This table holds the calculated transverse speed of sound and elastic constant C11 of 15 crystals that contain barium. The calculations were done in SevenNet at the SevenNet-0+D3(BJ) level.

| crystal | structure | transverse speed of sound (km/s) | C11 (GPa) |
|---|---|---|---|
| BaTaNO2 | P4mm | 3.29 | 340.63 |
| BaSrZr2O6 | Fm-3m | 4.01 | 314.33 |
| Ba2TaAlO6 | P4/mmm | 3.70 | 298.15 |
| Ba2TiPbO6 | P4/mmm | 3.33 | 238.42 |
| Ba2TiPbO6 | Fm-3m | 3.20 | 217.06 |
| Ba2AgSbO6 | I4/m | 2.28 | 168.70 |
| BaMgAg2P2O8 | P-3m1 | 2.51 | 163.05 |
| K2BaMgP2O8 | P-3m1 | 3.42 | 157.47 |
| BaSr2MgGe2O8 | P-3m1 | 3.21 | 155.37 |
| BaHfS3 | cubic perovskite | 2.49 | 148.45 |
| Rb2BaMgP2O8 | P-3m1 | 2.81 | 143.19 |
| BaLiF3 | cubic perovskite | 2.74 | 118.98 |
| BaLiH3 | cubic perovskite | 2.82 | 81.87 |
| BaLiGaF6 | P-31c | 2.26 | 75.09 |
| BaLiCl3 | cubic perovskite | 2.28 | 68.47 |

On the whole, a higher elastic constant C11 tends to come with a higher transverse speed of sound. An exception: Ba2AgSbO6 has an elastic constant C11 of 168.70 GPa and BaLiH3 one of 81.87 GPa, so the elastic constant C11 of Ba2AgSbO6 is higher. Even so, the transverse speed of sound of Ba2AgSbO6 (2.28 km/s) is lower than that of BaLiH3 (2.82 km/s). The highest elastic constant C11 in the table belongs to BaTaNO2, with 340.63 GPa, and the lowest to BaLiCl3, with 68.47 GPa.